Minimum direct gaps of crystals that contain oxygen

I calculated the minimum direct gaps of 12 crystals that contain oxygen with revPBE, using Quantum ESPRESSO 7.5, and collect the results in the table below. I took the crystal structures from earlier relaxations performed with PBEsol. The mean atomic mass column requires no calculation, as it is determined by the formula of each crystal.

| crystal | minimum direct gap (eV) | mean atomic mass (u) |
|---|---|---|
| MgO (rock salt) | 4.912 | 20.15 |
| Hf3GeO8 (P-4m2) | 4.736 | 61.34 |
| MgO (R-3m) | 4.283 | 20.15 |
| LaScAl2O6 (R32) | 3.869 | 33.38 |
| MgO (P4_2/mnm) | 3.674 | 20.15 |
| CaZr3Pb2O9 (Amm2) | 3.497 | 58.14 |
| Lu2YAlO6 (R32) | 3.404 | 56.18 |
| NaLiNb2O6 (R3) | 3.236 | 31.17 |
| CaTi2PbO6 (P4mm) | 2.323 | 43.90 |
| SrTi2PbO6 (P4mm) | 2.156 | 48.65 |
| MgZnO2 (P3m1) | 1.940 | 30.42 |
| Na2O (Pn-3m) | 0.776 | 20.66 |

The mean atomic mass and the minimum direct gap show no consistent relation across these crystals. The minimum direct gap ranges from 0.776 eV for Na2O to 4.912 eV for MgO (rock salt).